Crystals that contain strontium: minimum direct gap and effective electron mass

We calculate the minimum direct gap and effective electron mass of 9 crystals that contain strontium. We use revPBE and run the calculations in GPAW 26.7.0. The table below shows the results. All structures are first relaxed with PBE. Only then do we compute the values. The formula fixes the mean atomic mass. The calculations do not produce it.

| crystal | structure | mean atomic mass (u) | minimum direct gap (eV) | electron mass (mₑ) |
|---|---|---|---|---|
| Sr2ZrPbO6 | P4/mmm | 57.0 | 1.128 | 0.220 |
| RbSrLaWO6 | F-43m | 59.2 | 2.611 | 0.716 |
| BaSrMg4Sb4 | P-3m1 | 80.9 | 1.480 | 0.361 |
| SrAl2SnO6 | R32 | 35.6 | 0.749 | 0.257 |
| BaSrMg4As4 | P-3m1 | 62.2 | 1.481 | 0.483 |
| BaSrF4 | R-3m | 50.2 | 6.876 | 0.508 |
| SrLaTlWO6 | F-43m | 71.1 | 2.524 | 0.664 |
| BaSrMg4P4 | P-3m1 | 44.6 | 1.715 | 0.517 |
| SrHfAl2O6 | R32 | 41.6 | 3.747 | 0.643 |

BaSrF4 has the largest minimum direct gap in the table, at 6.876 eV. SrAl2SnO6 has the smallest, at 0.749 eV. The table shows a trend. The effective electron mass is usually larger in crystals whose minimum direct gap is larger.

An exception is BaSrF4 against SrLaTlWO6: BaSrF4 has the larger minimum direct gap of the two (6.876 eV against 2.524 eV), yet its effective electron mass of 0.508 mₑ is smaller than that of SrLaTlWO6 (0.664 mₑ). Follow one element down its group: BaSrMg4P4 1.715 eV, BaSrMg4As4 1.481 eV, BaSrMg4Sb4 1.480 eV. The minimum direct gap falls at each step.